For 17 crystals of space group Cm, the table gives the band gaps as calculated with SCAN. The calculations were run in GPAW 26.7.0. The relaxation of the structures was done separately, with PBE, before these calculations. The mean atomic mass column does not come from the calculations but from the chemical formula. Whether every one of these crystals can be made is not something these calculations can tell us, and a few exist only on paper.

```
crystal        band gap (eV)  mean atomic mass (u)
ScAlGa2O6               3.66                 30.74
Al8SbP7                 0.79                 34.65
Al5GaAsP5               1.83                 36.20
AlGa5N6                 2.55                 38.30
Al5GaSbP5               1.02                 40.11
Si4Ge5C3                0.00                 42.63
YAlInN3                 1.58                 45.45
Si4Ge2Sn3C3             0.00                 54.15
Ga8SbP7                 0.72                 56.02
Rb2K2Se3S3              1.10                 58.22
Si4Sn5C3                0.00                 61.83
Al2Ga4Sb2AsP3           0.62                 62.02
Al2Ga4Sb3P3             0.34                 65.92
Al2Ga3InAs6             0.48                 68.96
In8SbP7                 0.00                 78.57
Cu4AgPt                 0.00                 92.86
AlGaIn3Sb5              0.00                105.00
```

In the series Al8SbP7 0.79 eV, Ga8SbP7 0.72 eV, In8SbP7 0.00 eV, only one element changes, moving down a group of the periodic table, and the band gap falls at every step. The mean atomic mass and the band gap mostly move in opposite directions here: when the mean atomic mass is higher, the band gap tends to be smaller. Compare Al2Ga4Sb2AsP3 and Si4Ge5C3: the mean atomic mass is higher for Al2Ga4Sb2AsP3 (62.02 u, against 42.63 u), but the band gap is larger (0.62 eV, against 0.00 eV). Taking the 3 crystals that contain silicon on their own, their band gap averages 0.00 eV, against 1.05 eV for the rest.